The table lists the minimum optical phonon frequency, effective electron mass and maximum zone-centre phonon frequency without LO shift of 6 crystals that contain sodium, calculated with r2SCAN in GPAW.

| crystal | min. optical phonon at Γ (cm⁻¹) | electron mass (mₑ) | max. phonon at Γ, no LO shift (cm⁻¹) |
|---|---|---|---|
| NaNbS2 (P6_3/mmc) | 55.58 | 0.61 | 413.5 |
| NaLi2Sb (Heusler) | 138.48 | 0.28 | 300.9 |
| Na2AgI3 (P-3m1) | 38.11 | 0.27 | 176.2 |
| CsNa2P (Heusler) | 88.95 | 0.35 | 135.1 |
| CsNa2As (Heusler) | 68.42 | 0.13 | 134.0 |
| CsNa2Bi (Heusler) | 55.97 | 0.07 | 125.2 |

Crystals with a higher maximum zone-centre phonon frequency without LO shift mostly have a larger effective electron mass as well. NaLi2Sb and CsNa2P go against this: NaLi2Sb has the higher maximum zone-centre phonon frequency without LO shift (300.9 cm⁻¹ against 135.1 cm⁻¹), yet its effective electron mass is smaller (0.28 mₑ against 0.35 mₑ).